Here are 11 point defects in crystals that contain rhodium with their density of states near the Fermi level, distance to the site's neighbours and substitution energy. The values come from PBEsol calculations run in VASP.

| crystal | crystal structure | defect | DOS within 0.4 eV of the Fermi level (states/eV per atom) | mean distance to neighbours (Å) | substitution energy (eV) |
|---|---|---|---|---|---|
| BaRh2 | cubic Laves | La-doped, cell of 24 atoms | 1.2 | 3.18 | −1.964 |
| Rh2IrSn | I4/mmm | Ag-doped, cell of 32 atoms | 0.9 | 2.83 | −0.506 |
| Rh3Pb2Se2 | R-3m | Al-doped, cell of 28 atoms | 0.5 | 2.73 | −0.478 |
| FeRh | CsCl type | Ir-doped, cell of 32 atoms | 1.1 | 2.57 | 0.159 |
| BaRh2As2 | I4/mmm | Al-doped, cell of 25 atoms | 0.6 | 2.43 | 0.421 |
| Ti2Rh | I4/mmm | Ta-doped, cell of 27 atoms | 0.6 | 2.88 | 0.430 |
| Rh | fcc | Cu-doped, cell of 27 atoms | 1.4 | 2.67 | 0.530 |
| Rh3Pb2S2 | R-3m | Cl-doped, cell of 28 atoms | 0.5 | 2.43 | 0.530 |
| LiRh2As | Heusler | Pt-doped, cell of 32 atoms | 0.6 | 2.57 | 0.738 |
| ScRh3B | Pm-3m | C-doped, cell of 35 atoms | 0.5 | 2.01 | 0.867 |
| Li4RhH4 | I4/m | Ni-doped, cell of 36 atoms | 0.1 | 1.64 | 0.984 |

Crystals with a larger distance to the site's neighbours mostly have a lower substitution energy, though not in every case. One exception is Cu-doped Rh compared with Al-doped BaRh2As2: the distance to the site's neighbours of Cu-doped Rh is larger (2.67 Å against 2.43 Å), but its substitution energy is higher, at 0.530 eV against 0.421 eV. La-doped BaRh2 has the largest distance to the site's neighbours in the table (3.18 Å), and Ni-doped Li4RhH4 has the smallest distance to the site's neighbours (1.64 Å).

The defects are neutral, and their energies refer to atoms exchanged with the pure elements.